## Computed values for crystals of space group Cmmm that contain fluorine: mean nearest-neighbour distance and lattice parameter c

Calculations with PW91, performed in SIESTA, provide the mean nearest-neighbour distance and lattice parameter c of 8 crystals of space group Cmmm that contain fluorine, which are shown in the table.

```json
[
  {"crystal": "Sb3O7F", "mean nearest-neighbour distance (Å)": 2.03, "c (Å)": 3.8851},
  {"crystal": "Nb3O7F", "mean nearest-neighbour distance (Å)": 1.98, "c (Å)": 3.8712},
  {"crystal": "Ta3O7F", "mean nearest-neighbour distance (Å)": 1.98, "c (Å)": 3.8692},
  {"crystal": "CuSbF4", "mean nearest-neighbour distance (Å)": 2.14, "c (Å)": 3.7187},
  {"crystal": "MgPdF4", "mean nearest-neighbour distance (Å)": 2.06, "c (Å)": 3.4200},
  {"crystal": "VPF", "mean nearest-neighbour distance (Å)": 2.15, "c (Å)": 3.0602},
  {"crystal": "TaPF", "mean nearest-neighbour distance (Å)": 2.30, "c (Å)": 2.7637},
  {"crystal": "NbPF", "mean nearest-neighbour distance (Å)": 2.30, "c (Å)": 2.7508}
]
```

The mean nearest-neighbour distance and the lattice parameter c tend to move in opposite directions: most crystals with a larger mean nearest-neighbour distance have a smaller lattice parameter c. Not every pair follows this rule. With 2.03 Å against 1.98 Å, Sb3O7F has a larger mean nearest-neighbour distance than Ta3O7F, but its lattice parameter c is larger: 3.8851 Å compared with 3.8692 Å.